# Results for crystals of space group Pm-3m: volume per atom and density

We look at 8 crystals of space group Pm-3m in this table. The volume per atom and density were calculated with PBE+D3(BJ), using VASP. The mean atomic mass is not a calculated result. It follows from the formula.

| crystal | volume per atom (Å³) | mean atomic mass (u) | density (g/cm³) |
|---|---|---|---|
| K | 72.8 | 39 | 0.89 |
| Au | 20.0 | 197 | 16.37 |
| Br | 30.0 | 80 | 4.42 |
| Li3HS | 10.0 | 11 | 1.79 |
| P | 13.9 | 31 | 3.69 |
| Ga | 19.1 | 70 | 6.08 |
| CdSe4 | 26.6 | 86 | 5.34 |
| Sb | 28.7 | 122 | 7.05 |

Au has the highest density in the table, at 16.37 g/cm³. K has the lowest density, at 0.89 g/cm³. Crystals with a higher mean atomic mass tend to have a higher density as well. The tendency does not always hold. For K the mean atomic mass is 39 u, for Li3HS it is 11 u. The density of K is 0.89 g/cm³, which is lower than the 1.79 g/cm³ of Li3HS. The crystal K has heavier atoms than Li3HS, yet a lower density. The reason is space. Each atom in K has a volume of 72.8 Å³, while in Li3HS it is 10.0 Å³.